Below you will find 7 crystals of four elements, together with their minimum direct gaps. These numbers were calculated using VASP and mBJ. A separate method, HSE06, was used to relax the crystal structures before these calculations were run. Bear in mind that the mean atomic mass needs no calculation of this kind, since it comes straight from the formula.

| crystal | structure | minimum direct gap (eV) | mean atomic mass (u) |
|---|---|---|---|
| LuScTa2O8 | I-4m2 | 5.0 | 59.15 |
| LuScNb2O8 | I-4m2 | 4.5 | 44.48 |
| LuScV2O8 | I-4m2 | 3.8 | 37.48 |
| MgTaVO6 | Cm | 3.0 | 39.13 |
| YBiSeO2 | Cmcm | 2.7 | 81.77 |
| MgVSbO6 | Cm | 2.5 | 32.56 |
| Al4Sb2AsP | Cm | 1.6 | 57.17 |

The minimum direct gap ranges from 1.6 eV for Al4Sb2AsP up to 5.0 eV for LuScTa2O8. There is no clear link between the mean atomic mass and the minimum direct gap among these crystals. Among the crystals in the table, 3 contain lutetium. Their mean minimum direct gap is 4.4 eV, whereas the mean for the others is 2.5 eV. The series LuScV2O8 3.8 eV, LuScNb2O8 4.5 eV, LuScTa2O8 5.0 eV changes just one element, going down a group of the periodic table. At each step, the minimum direct gap increases.